The distance to the site's neighbours, density of states near the Fermi level, change in volume per atom and substitution energy in the following table were computed in VASP 6.6.1 with r2SCAN+D3(BJ), for 8 tantalum-doped crystals.

```
crystal,crystal structure,defect,mean distance to neighbours (Å),DOS within 0.4 eV of the Fermi level (states/eV per atom),change in volume (%),substitution energy (eV)
Zr2HfTe2Se2S2,C2,"Ta-doped, cell of 27 atoms",2.63,0.2,-1.897,2.3
HfTe2,CdI2 type,"Ta-doped, cell of 27 atoms",2.82,0.3,-1.792,2.1
Zr2TiSe6,C2/m,"Ta-doped, cell of 27 atoms",2.59,0.3,-1.771,2.1
ZrTe2,CdI2 type,"Ta-doped, cell of 27 atoms",2.82,0.3,-1.564,2.2
ZrPt2Se6,P-3m1,"Ta-doped, cell of 36 atoms",2.61,0.2,-0.389,2.2
NbTe2,C2/m,"Ta-doped, cell of 27 atoms",2.83,0.4,0.064,0.4
TiTe2,CdI2 type,"Ta-doped, cell of 27 atoms",2.78,0.5,0.293,1.3
VS2,P6_3/mmc,"Ta-doped, cell of 24 atoms",2.42,0.2,2.110,-0.5
```

Looking down the columns, the crystals with the higher substitution energy usually have the smaller change in volume per atom. Ta-doped ZrTe2 and Ta-doped HfTe2 go against this. The substitution energy of Ta-doped ZrTe2 is higher (2.2 eV against 2.1 eV), but its change in volume per atom is larger than that of Ta-doped HfTe2 (-1.564 % against -1.792 %). The 4 crystals that contain zirconium have a mean substitution energy of 2.2 eV, the others one of 0.8 eV. All defects here are neutral. Their energies refer to atoms exchanged with the pure elements.